This data set contains 16 crystals that contain indium. For each, SevenNet with SevenNet-0 provides the calculated formation energy, bulk modulus, Young's modulus and volume per atom.

\begin{tabular}{lrrrrr}
\hline
crystal & structure & formation energy (eV/atom) & bulk modulus (GPa) & Young's modulus (GPa) & volume per atom (Å³) \\
\hline
Ga4InSb4P & Cm & -0.150 & 43 & 44.60 & 29.19 \\
In4SbAsP2 & P-42m & -0.164 & 44 & 43.03 & 29.57 \\
GaIn2As3 & P3m1 & -0.251 & 46 & 52.24 & 27.71 \\
Sr3InO & Pm-3m & -1.399 & 48 & 59.84 & 28.33 \\
GaInAsN & I2\_12\_12\_1 & -0.007 & 62 & 49.78 & 19.56 \\
ScGa2InS6 & R3 & -0.822 & 74 & 57.70 & 20.34 \\
MgIn2N2F2 & F-43m & -0.909 & 79 & 65.97 & 15.00 \\
ZnInNiAs & P3m1 & -0.166 & 82 & 37.53 & 17.91 \\
In2Ni3Ag & I4mm & 0.018 & 109 & 56.88 & 16.32 \\
LiInSn2O6 & R3 & -1.724 & 113 & 133.43 & 12.43 \\
Mg2In2CdSiO8 & Cm & -2.042 & 127 & 114.35 & 12.43 \\
GaInCuAgO4 & P3m1 & -1.178 & 129 & 86.30 & 13.37 \\
YAlIn2O6 & R3 & -2.380 & 160 & 169.88 & 12.48 \\
Sc2Al3GaIn2O12 & R3 & -2.614 & 167 & 203.44 & 10.57 \\
Al3Ga4InN8 & Cm & -0.765 & 181 & 230.12 & 11.78 \\
Al3InO6 & R3 & -2.625 & 194 & 248.31 & 9.71 \\
\hline
\end{tabular}

Al3InO6 has the highest bulk modulus in the table, at 194 GPa, and Ga4InSb4P has the lowest, at 43 GPa. Crystals with a larger volume per atom mostly have a lower bulk modulus. GaInCuAgO4 breaks the pattern relative to LiInSn2O6. Its volume per atom is larger (13.37 Å³ against 12.43 Å³), while its bulk modulus is higher (129 GPa against 113 GPa). The mean bulk modulus is 176 GPa among the 4 crystals that contain aluminium and 80 GPa among the others.